### Surface energy and mean nearest-neighbour distance of films with (11-20) faces that contain carbon

The table below lists the surface energy and mean nearest-neighbour distance of 16 films with (11-20) faces that contain carbon. All values were calculated with PET-OMat-S in UPET.

| crystal | crystal structure | film | surface energy (J/m²) | mean nearest-neighbour distance (Å) |
|---|---|---|---|---|
| Si3Ge4C(11-20) | P3m1 | 7.5 Å | 0.6 | 2.23 |
| Ti3NbAl2C2(11-20) | P3m1 | 4.6 Å | 2.4 | 2.22 |
| Hf3NbC4(11-20) | R-3m | 4.9 Å | 3.4 | 2.22 |
| ScIn3C3(11-20) | P-6m2 | 9.5 Å | 0.2 | 2.19 |
| TiTaC2(11-20) | R-3m | 4.6 Å | 3.4 | 2.15 |
| HfTiCN(11-20) | R3m | 4.7 Å | 3.2 | 2.12 |
| TiTaC(11-20) | R3m | 7.7 Å | 3.0 | 2.08 |
| WMoC(11-20) | R3m | 4.5 Å | 3.1 | 2.04 |
| Nb2CN(11-20) | P3m1 | 6.5 Å | 1.4 | 2.01 |
| SiGeC(11-20) | P3m1 | 8.2 Å | 0.9 | 1.98 |
| Si3GeSnC3(11-20) | P3m1 | 6.7 Å | 1.0 | 1.94 |
| SiSnC2(11-20) | P3m1 | 5.0 Å | 1.7 | 1.91 |
| NbWSi2C4(11-20) | P3m1 | 6.3 Å | 1.8 | 1.90 |
| Si3SnC4(11-20) | P3m1 | 8.1 Å | 1.9 | 1.88 |
| Si2PbC3(11-20) | P3m1 | 8.2 Å | 0.7 | 1.87 |
| SiC3(11-20) | R3m | 4.2 Å | 1.9 | 1.56 |

Si3Ge4C(11-20) and Ti3NbAl2C2(11-20) have nearly the same mean nearest-neighbour distance (2.23 Å and 2.22 Å), but their surface energy is clearly different, 0.6 J/m² for Si3Ge4C(11-20) and 2.4 J/m² for Ti3NbAl2C2(11-20). Knowing the mean nearest-neighbour distance of a crystal here does not say much about its surface energy.